# Crystals that contain titanium: electronic permittivity, birefringence and volume per atom

The table below gives the electronic permittivity, birefringence and volume per atom of 6 crystals that contain titanium, calculated with PBEsol in VASP 6.6.1. Do not confuse the mean atomic mass with the calculated values. It is taken from the formula.

```
crystal            electronic relative permittivity  birefringence, extraordinary less ordinary index  mean atomic mass (u)  volume per atom (Å³)
TiGeO4 (P6_3mc)                                 2.6                                            0.0031                 30.75                  22.6
TiO2 (P4_12_12)                                 3.2                                            0.0000                 26.62                  24.2
Hf2TiSiO8 (I-4m2)                               4.5                                            0.1546                 46.74                  11.3
TiSi2SnO8 (I-4m2)                               4.8                                            0.0226                 29.23                  10.2
Sr2HfTiO6 (Fm-3m)                               5.2                                            0.0000                 49.76                  12.7
ZrTiGe2O8 (I-4)                                 5.8                                           -0.0938                 34.36                   9.9
```

The volume per atom runs from 9.9 Å³ for ZrTiGe2O8 up to 24.2 Å³ for TiO2. Here volume per atom and electronic permittivity tend to go in opposite directions: where the volume per atom is larger, the electronic permittivity is mostly lower. TiO2 and TiGeO4 run against this: TiO2 has the larger volume per atom (24.2 Å³ against 22.6 Å³), yet its electronic permittivity is higher (3.2 against 2.6).